Computed values: Young's modulus and bulk modulus of crystals of space group Pmmm that contain oxygen

Each row is one of 9 crystals of space group Pmmm that contain oxygen. The Young's modulus and bulk modulus come from calculations with MACE-MPA-0. The program was MACE.

| crystal | Young's modulus (GPa) | bulk modulus (GPa) |
|---|---|---|
| MgZnCu2O4 | 131 | 171.3 |
| TiSnO4 | 234 | 187.8 |
| Zr2HfSiO8 | 176 | 209.2 |
| Rb3K3Ag2O2 | 24 | 13.2 |
| Zr3NbO8 | 239 | 240.5 |
| Re3MoO12 | 278 | 206.4 |
| TiNb3O8 | 197 | 218.2 |
| ZrHfGeSnO8 | 231 | 189.5 |
| Hf3WO8 | 288 | 268.3 |

Of all the crystals here, Hf3WO8 has the highest Young's modulus: 288 GPa. At the other end sits Rb3K3Ag2O2, with 24 GPa. Crystals with a higher Young's modulus tend to have a higher bulk modulus as well. The rule is not strict. TiSnO4 and Zr2HfSiO8 break the pattern. With 234 GPa against 176 GPa, TiSnO4 has the higher Young's modulus. Its bulk modulus of 187.8 GPa is lower than the 209.2 GPa of Zr2HfSiO8.